Band gaps of crystals that contain sodium: calculated values

Below are 13 crystals that contain sodium. Their band gaps were computed at the LDA level with VASP. One column is not a calculated result. The mean atomic mass follows from the formula of each crystal.

```
crystal	structure	band gap (eV)	mean atomic mass (u)
NaH	rock salt	3.5	12
NaHg3	Fm-3m	0.0	156
NaGa4	I4/mmm	0.0	60
Na3Lu	Cu3Au type	0.0	61
NaCl	I4/mmm	5.0	29
NaAg	rock salt	0.0	65
NaF	rock salt	6.4	21
Na2Au	I4/mcm	0.0	81
Na3SeI	Pm-3m	2.2	55
Na3Hg	I4/mmm	0.0	67
Cs2NaAlF6	R-3m	7.3	43
NaH	CsCl type	0.6	12
NaH	R-3m	3.1	12
```

A tendency appears when we sort by the mean atomic mass. As the mean atomic mass becomes higher, the band gap mostly becomes smaller. An exception to the trend: Cs2NaAlF6 has a higher mean atomic mass than NaH (CsCl type) (43 u against 12 u), but a larger band gap (7.3 eV against 0.6 eV).